## Films that contain silicon: calculated electron affinity and band gap

Using VASP at the LDA level, we have calculated the electron affinity and band gap of 8 films that contain silicon. The results are collected in the table below. Prior to these calculations, all structures were relaxed using r2SCAN.

\begin{tabular}{lrrrr}
\hline
crystal & crystal structure & film & electron affinity (eV) & band gap (eV) \\
\hline
SiO2(100) & I4\_1/amd & 5.3 Å & 3.06 & 4.050 \\
Y2Si2O7(010) & P2\_1/c & 10.8 Å & 2.70 & 4.010 \\
SiC(11-20) & wurtzite & 4.6 Å, H-capped & 2.12 & 3.496 \\
MgSiN2(11-20) & R-3m & 5.7 Å & 2.74 & 2.239 \\
SiGe2(101) & I4\_1/amd & 7.7 Å, H-capped & 3.47 & 1.157 \\
SiGe3(11-20) & R3m & 7.9 Å, H-capped & 3.50 & 1.101 \\
SiGe(110) & zinc blende & 15.7 Å, H-capped & 3.74 & 0.775 \\
Si3Sn(100) & P2/m & 11.4 Å, H-capped & 4.12 & 0.465 \\
\hline
\end{tabular}

Of the crystals considered, SiO2(100) has the largest band gap, at 4.050 eV, whereas Si3Sn(100) has the smallest, at 0.465 eV. A larger band gap is, for the most part, accompanied by a smaller electron affinity.

Comparing SiO2(100) with SiC(11-20) illustrates a departure from the trend. With a band gap of 4.050 eV against 3.496 eV, SiO2(100) might be expected to follow the pattern, yet its electron affinity of 3.06 eV is larger than the 2.12 eV found for SiC(11-20). Among the 3 crystals that contain germanium, the mean band gap is 1.011 eV. The remaining crystals have a mean of 2.852 eV.